### Films that contain aluminium: calculated density of states near the Fermi level and work function

The density of states near the Fermi level and work function of 8 films that contain aluminium were calculated with PBE+D3(BJ), using VASP, and are collected in the table. The calculations used structures previously relaxed with PBE.

| crystal | crystal structure | film | DOS within 0.2 eV of the Fermi level (states/eV per atom) | work function (eV) |
|---|---|---|---|---|
| AlCuH4(100) | Cmmm | 8.8 Å | 0.10 | 4.2 |
| NaAlGe(100) | P4/nmm | 10.5 Å | 0.18 | 3.5 |
| Li9Al4(100) | P-1 | 13.0 Å | 0.41 | 3.7 |
| Al2In(10-10) | CdI2 type | 8.0 Å | 0.49 | 4.0 |
| GaAlAs2(110) | P4/mmm | 13.4 Å | 0.60 | 4.7 |
| LiAl3(311) | Cu3Au type | 12.1 Å | 0.36 | 4.0 |
| Li3Al2(0001) | R-3m | 4.7 Å | 0.58 | 2.8 |
| AlCu(001) | Pmmn | 15.5 Å | 0.36 | 4.2 |

GaAlAs2(110) has the largest work function in the table (4.7 eV), and Li3Al2(0001) the smallest work function (2.8 eV). No clear relation between work function and density of states near the Fermi level is apparent in this table. A mean work function of 3.5 eV is found for the 3 crystals that contain lithium, against 4.1 eV for the rest.